### Band gap and mean nearest-neighbour distance for sheets that contain sulfur

The data set covers 15 sheets that contain sulfur. Their band gap and mean nearest-neighbour distance are computed values, from LDA calculations run in VASP.

| crystal | form | band gap (eV) | mean nearest-neighbour distance (Å) |
|---|---|---|---|
| Al2Ga2TeSeS2 | single layer | 1.19 | 2.392 |
| Nb4TeSe4S3 | single layer | 0.00 | 2.512 |
| ZrSeS | 2 layers | 0.38 | 2.576 |
| WSeS | turned 180°, S over a hollow | 1.14 | 2.434 |
| Mo2Se3S | single layer | 1.63 | 2.442 |
| TaS2 | 4 layers | 0.00 | 2.448 |
| W3SeS5 | single layer | 1.89 | 2.403 |
| WS2 | 2 layers | 1.35 | 2.391 |
| PtSnTeSeS2 | single layer | 0.26 | 2.488 |
| ZrTiSn2S8 | single layer | 0.77 | 2.450 |
| CoC2S2N2 | single layer | 0.00 | 1.397 |
| TaMoS4 | single layer | 0.00 | 2.403 |
| TaSnSeS3 | single layer | 0.00 | 2.467 |
| VS2 | 3 layers | 0.00 | 2.308 |
| MoSnS4 | single layer | 0.00 | 2.418 |

ZrSeS has the largest mean nearest-neighbour distance of all entries, at 2.576 Å. At the other end is CoC2S2N2, with 1.397 Å. Sorting by mean nearest-neighbour distance does not bring the values of band gap into any recognisable order. Although their mean nearest-neighbour distance is almost identical, 2.442 Å for Mo2Se3S and 2.467 Å for TaSnSeS3, the two differ markedly in band gap: 1.63 eV against 0.00 eV.